This page collects calculated band gaps for 9 crystals of space group Cm that contain phosphorus. The calculations used LAK as implemented in VASP 6.6.1. Structure relaxation was done earlier, with r2SCAN. Only the mean atomic mass is not a calculated value. It is derived from the formula.

```
crystal       band gap (eV)  mean atomic mass (u)
Al5SbAs3P              1.56                 51.24
AlGa2In2As4P           1.31                 72.67
Ga5SbAs3P              1.17                 72.61
GaInAsP                0.97                 72.61
In5SbAs3P              0.43                 95.16
Al4In2Sb4AsP           0.29                 77.54
Ta3NbAsP3              0.00                100.45
Hf5P3CN                0.00                101.14
TaNb2P3                0.00                 76.61
```

The series Al5SbAs3P 1.56 eV, Ga5SbAs3P 1.17 eV, In5SbAs3P 0.43 eV shows the band gap decreasing with each heavier element of the group. Sorting by mean atomic mass roughly reverses the order by band gap: a higher mean atomic mass mostly goes with a smaller band gap. In5SbAs3P and TaNb2P3 break the pattern. In5SbAs3P has the higher mean atomic mass, 95.16 u to 76.61 u, but its band gap is larger, 0.43 eV to 0.00 eV. Crystals that contain gallium (3 of them) average 1.15 eV in band gap, compared with 0.38 eV for the remaining entries.